**Density and volume per atom of crystals of space group P4/mmm that contain copper**

The density and volume per atom of 6 crystals of space group P4/mmm that contain copper were calculated with PBEsol in the unnamed code and are listed below. The mean atomic mass is not a calculated result. It follows from the formula.

```
crystal    mean atomic mass (u)  density (g/cm³)  volume per atom (Å³)
CuF2                         34              3.6                 15.69
Al3Cu                        36              4.1                 14.69
Zn3Cu                        65              8.3                 13.05
Ga2Cu                        68              7.5                 15.04
Ba2CuHgO4                    75              7.1                 17.72
CuAu                        130             15.2                 14.21
```

Volume per atom: maximum 17.72 Å³ (Ba2CuHgO4), minimum 13.05 Å³ (Zn3Cu). Density and volume per atom mostly run opposite: a higher density usually means a smaller volume per atom. Counterexample: Ga2Cu and Al3Cu. Density: 7.5 g/cm³ and 4.1 g/cm³. Volume per atom: 15.04 Å³ and 14.69 Å³. So Ga2Cu has the higher density and yet the larger volume per atom. Mean atomic mass: 68 u for Ga2Cu, 36 u for Al3Cu. Since density equals mean atomic mass over volume per atom, the heavier atoms of Ga2Cu make it denser than Al3Cu despite its larger volume per atom.